Calculations with PBEsol in VASP 6.6.1 gave the mean nearest-neighbour distance and minimum direct gap of 18 crystals that contain chlorine. The table shows the results.

```
crystal      structure  mean nearest-neighbour distance (Å)  minimum direct gap (eV)
Cs4Br3Cl         Im-3m                               3.6439                      4.5
NaLiICl         P4/mmm                               2.8513                      4.5
K3Br2Cl          P-6m2                               3.2161                      4.4
Ba5Br8Cl2         P4/n                               3.1958                      4.3
Rb4Br3Cl         Im-3m                               3.4928                      4.2
CsICl2            R-3m                               2.8095                      2.5
CsPbCl3         I4/mcm                               2.9714                      2.1
CsKAgSbCl6      P4/nmm                               2.8204                      2.0
K2PtCl4         P4/mmm                               2.5576                      1.9
CuCl         rock salt                               2.5023                      1.8
Cs2Pb2I3Cl3      P-4m2                               3.1591                      1.5
VPb2Se2ClO8       P2_1                               1.9087                      1.4
Rb2PdCl6         Fm-3m                               2.5726                      1.2
Ba10Br4N5Cl       R-3m                               2.9402                      1.0
CsTlSn2Cl6      P4/mmm                               2.9468                      0.5
CsCuCl3         C222_1                               2.4858                      0.4
GaCuCl4           Cmmm                               2.3738                      0.2
InAgAsCl           R3m                               2.5399                      0.2
```

The minimum direct gap and the mean nearest-neighbour distance tend to rise together. A larger minimum direct gap usually goes with a larger mean nearest-neighbour distance. K2PtCl4 and CsTlSn2Cl6 go against this trend. K2PtCl4 has the larger minimum direct gap of the two, 1.9 eV against 0.5 eV. Yet its mean nearest-neighbour distance is smaller: 2.5576 Å against 2.9468 Å. A mean minimum direct gap of 3.7 eV holds for the 5 crystals that contain bromine. The other crystals have a mean minimum direct gap of 1.6 eV.